Computed mean nearest-neighbour distance, formation energy and maximum zone-centre phonon frequency without LO shift of crystals of space group Cmmm

The data cover 7 crystals of space group Cmmm. For each one the table gives the mean nearest-neighbour distance, formation energy and maximum zone-centre phonon frequency without LO shift. We calculated them with HSE06, using the unnamed plane-wave code.

```
crystal   mean nearest-neighbour distance (Å)  formation energy (eV/atom)  max. phonon at Γ, no LO shift (cm⁻¹)
Ta2CuRu                                  2.74                      -0.139                                221.41
Ta2S5                                    2.37                      -0.685                                407.29
Sb4TeSO4                                 2.44                      -0.685                                449.97
Hf2NbN                                   2.19                      -0.813                                667.82
Bi4TeSO4                                 2.51                      -0.830                                477.97
IrRuO4                                   1.93                      -0.885                                737.07
Al3Pt5                                   2.59                      -1.094                                372.92
```

The table shows a trend. Where the mean nearest-neighbour distance is larger, the maximum zone-centre phonon frequency without LO shift is mostly lower. One exception is Bi4TeSO4. It has a larger mean nearest-neighbour distance than Ta2S5 (2.51 Å against 2.37 Å), but its maximum zone-centre phonon frequency without LO shift is higher (477.97 cm⁻¹ against 407.29 cm⁻¹).